Worked example: elastic constant C11, mean nearest-neighbour distance and elastic constant C33 of crystals that contain arsenic

The elastic constant C11, mean nearest-neighbour distance and elastic constant C33 of 8 crystals that contain arsenic were calculated with PET-MAD-S 1.6 in UPET 0.3.1, and the results are collected in the following table.

| crystal | structure | C11 (GPa) | mean nearest-neighbour distance (Å) | C33 (GPa) |
|---|---|---|---|---|
| Mg4As2O9 | P-3c1 | 322.90 | 1.877 | 320.5 |
| Ga3In3As2N4 | P3m1 | 145.36 | 2.155 | 206.1 |
| Ga3In2As4N | R3m | 122.91 | 2.344 | 146.4 |
| Al4GaSbAs4 | R3m | 120.19 | 2.474 | 131.5 |
| In2AsP | P3m1 | 99.73 | 2.585 | 119.8 |
| RbMg2AsS | I-4m2 | 48.10 | 2.594 | 75.2 |
| SnPbBiAs | R3m | 35.65 | 2.848 | 29.0 |
| NaAsTe2 | P4/mbm | 20.13 | 2.940 | 56.5 |

The ranking by elastic constant C11 is the exact reverse of the ranking by mean nearest-neighbour distance for every crystal in the table. The mean nearest-neighbour distance is largest for NaAsTe2, at 2.940 Å, and smallest for Mg4As2O9, at 1.877 Å.